Calculated volume per atom and density of crystals that contain silicon

For 13 crystals that contain silicon, the table gives the volume per atom and density, as calculated with r2SCAN in VASP. The column of mean atomic mass is derived from the formula alone.

| crystal | structure | volume per atom (Å³) | mean atomic mass (u) | density (g/cm³) |
|---|---|---|---|---|
| La4Si3O12 | R-3m | 10.86 | 43.78 | 6.70 |
| SiGe2Pb | I-42d | 25.79 | 95.14 | 6.12 |
| Mn5Si3 | P6_3/mcm | 10.93 | 44.87 | 6.82 |
| NbPdW2Si5 | Cm | 14.26 | 78.60 | 9.15 |
| SiGe4Sn3 | R3 | 24.60 | 84.34 | 5.69 |
| Cd3Os4Si3 | C2/m | 15.17 | 118.24 | 12.94 |
| Si2SnPbO8 | Imm2 | 10.43 | 42.51 | 6.77 |
| Si5C7 | Pm | 9.38 | 18.71 | 3.31 |
| ZrPtSi2 | Pmma | 16.59 | 85.62 | 8.57 |
| Pt6Si5 | P2_1/m | 15.32 | 119.17 | 12.92 |
| NiPd3Ir2Si3 | Pm | 13.64 | 94.07 | 11.46 |
| Si4SnC5 | I-4m2 | 11.36 | 29.11 | 4.26 |
| Si2GeC | Cm | 14.92 | 35.20 | 3.92 |

The mean atomic mass tends to be higher where the volume per atom is larger. An exception: the volume per atom of SiGe4Sn3 is larger than that of Cd3Os4Si3 (24.60 Å³ against 15.17 Å³), but its mean atomic mass is lower (84.34 u against 118.24 u). For the 3 crystals that contain germanium, the volume per atom averages 21.77 Å³. For the remaining crystals it averages 12.79 Å³.

Some of these crystals exist only on paper, and calculations of this kind do not show which of them can be made.